## Computed lattice parameter a, band gap and density of crystals with the rock-salt structure

This table records the calculated lattice parameter a, band gap and density for 10 crystals with the rock-salt structure. All calculations were done with r2SCAN+D3(BJ) in VASP 6.6.1.

| crystal | a (Å) | band gap (eV) | density (g/cm³) |
|---|---|---|---|
| LiCl | 5.0334 | 7.60 | 2.21 |
| KF | 5.2855 | 7.01 | 2.61 |
| CsBr | 7.2594 | 4.95 | 3.69 |
| MgTe | 5.9007 | 0.97 | 4.91 |
| CuS | 4.8220 | 0.00 | 5.66 |
| CuI | 5.6606 | 0.00 | 6.97 |
| CuSe | 5.0673 | 0.00 | 7.28 |
| CuTe | 5.4181 | 0.00 | 7.98 |
| HgI | 6.4273 | 0.00 | 8.20 |
| LuS | 5.3258 | 0.00 | 9.10 |

The density ranged from 2.21 g/cm³ for LiCl to 9.10 g/cm³ for LuS, so these two crystals had the lowest and the highest density in the set. Across the table, the density was generally lower for crystals whose band gap was larger. The density increased step by step along CuS 5.66 g/cm³, CuSe 7.28 g/cm³, CuTe 7.98 g/cm³, where only one element changed, going down its group.